This table holds the effective electron mass and effective hole mass that I calculated for 18 crystals that contain lead. The calculations were done with PBE in GPAW. Before these calculations, I had relaxed the crystal structures with PBEsol. The mean atomic mass is given by the formula and was not part of the calculations.

| crystal | electron mass (mₑ) | hole mass (mₑ) | mean atomic mass (u) |
|---|---|---|---|
| BaTi2PbO6 (Amm2) | 0.766 | 0.74 | 54 |
| Pb2OF5 (C2/m) | 0.462 | 1.37 | 66 |
| PbZrO3 (P4mm) | 0.331 | 0.57 | 69 |
| TiSnPb2O6 (Pmm2) | 0.604 | 0.57 | 68 |
| ZrTiPb2O6 (P4mm) | 0.863 | 0.52 | 65 |
| TiSnPb2O6 (P4mm) | 0.800 | 0.66 | 68 |
| HfPbO3 (P4mm) | 0.315 | 0.56 | 87 |
| GePbTeSe (R3m) | 0.148 | 0.11 | 122 |
| Pb4TeSe2S (P3m1) | 0.568 | 0.63 | 143 |
| HfTiPb2O6 (Fm-3m) | 0.796 | 0.45 | 74 |
| CdPbSeS (R3m) | 0.214 | 0.48 | 108 |
| CsRbPb2I6 (P4/mmm) | 0.158 | 0.12 | 139 |
| ZrAl2PbO6 (R32) | 1.306 | 1.25 | 45 |
| SrPbNF (R3m) | 0.268 | 1.93 | 82 |
| Sn3PbF8 (Pm-3m) | 0.674 | 2.97 | 60 |
| Sr2TiPbO6 (P4mm) | 0.318 | 1.48 | 53 |
| MgPbSe2 (R-3m) | 0.250 | 0.26 | 97 |
| ZrHfPb2O6 (P4mm) | 0.320 | 0.57 | 78 |

I find the largest effective electron mass for ZrAl2PbO6 (1.306 mₑ) and the smallest for GePbTeSe (0.148 mₑ). In most cases a higher mean atomic mass goes along with a smaller effective electron mass. An exception is HfTiPb2O6: its mean atomic mass (74 u) is higher than that of Sr2TiPbO6 (53 u), yet its effective electron mass (0.796 mₑ) is larger than that of Sr2TiPbO6 (0.318 mₑ).